Mean nearest-neighbour distance and formation energy across crystals that contain tin

Below are calculated values of the mean nearest-neighbour distance and formation energy for 15 crystals that contain tin. The method throughout was r2SCAN, run in GPAW. No calculation was needed for the mean atomic mass, which is fixed by the formula.

```
crystal	structure	mean nearest-neighbour distance (Å)	formation energy (eV/atom)	mean atomic mass (u)
Si22SnC	Amm2	2.2642	0.081	31.19
SnO2	Cc	1.9280	-1.424	50.24
BaSr2Sn3O9	P4/mmm	2.2012	-2.456	54.18
ZnCuAgSnS4	I-4	2.3537	-0.540	60.47
ZnSnS2	P4/mmm	2.7170	-0.424	62.05
MgCo6Sn6	P6/mmm	2.6236	0.100	83.86
Ge3Sn	P-6m2	2.4973	0.056	84.15
Zn2Sn2TeSe3	P4/mmm	2.8635	-0.330	91.59
Ge2Sn6Te2Se5S	Pm	2.6934	-0.317	96.23
ZnCdSnPbAs4	I-4	2.5463	-0.167	100.42
Hg2GeSnAs2P2	C2	2.4582	-0.021	100.54
Sn2Pb3S5	C2/m	2.9029	-0.571	101.93
PdSn4	Ccce	2.8031	-0.145	116.25
SiSnPb2Sb4	I-4	2.9231	0.197	131.03
HfPt2Sn	Heusler	2.8623	-0.792	171.84
```

For mean nearest-neighbour distance, the extremes are SiSnPb2Sb4 at 2.9231 Å and SnO2 at 1.9280 Å, the former being the largest and the latter the smallest in the set. Where the mean atomic mass is higher, the mean nearest-neighbour distance is mostly larger as well, though not in every case. It does not hold for Hg2GeSnAs2P2 against ZnSnS2: mean atomic mass 100.54 u against 62.05 u, but mean nearest-neighbour distance 2.4582 Å against 2.7170 Å, so the mean nearest-neighbour distance of Hg2GeSnAs2P2 is smaller.